On the electron affinity and minimum direct gap of sheets that contain tellurium

For 10 sheets that contain tellurium, the electron affinity and minimum direct gap were calculated with PBE0@PBE using GPAW 26.7.0, and the results are gathered in the following table. The geometries were not relaxed anew here, but taken from an earlier relaxation with PBE+D3(BJ).

```
crystal,form,electron affinity (eV),minimum direct gap (eV)
Bi2Te3,3 layers,4.1,1.2
As2Te3,3 layers,3.9,1.4
Bi2TeSe2,"turned 180°, Se over Bi",4.3,1.8
CdPbTe2,2 layers,4.1,2.0
Bi2Te2Se,single layer,4.0,2.3
Bi2Te2S,single layer,4.0,2.4
MoTeSe,4 layers,3.2,2.5
Ga3TeSe2,2 layers,3.4,2.6
GaTe,"turned 180°, Te over Ga",3.5,2.6
GaTeCl,single layer,3.6,4.0
```

In most cases, a crystal whose minimum direct gap is larger than that of another has the smaller electron affinity of the two, though some pairs depart from this pattern. GaTeCl runs against this tendency: its minimum direct gap of 4.0 eV is larger than that of MoTeSe (2.5 eV), yet its electron affinity, 3.6 eV, is larger than the 3.2 eV found for MoTeSe.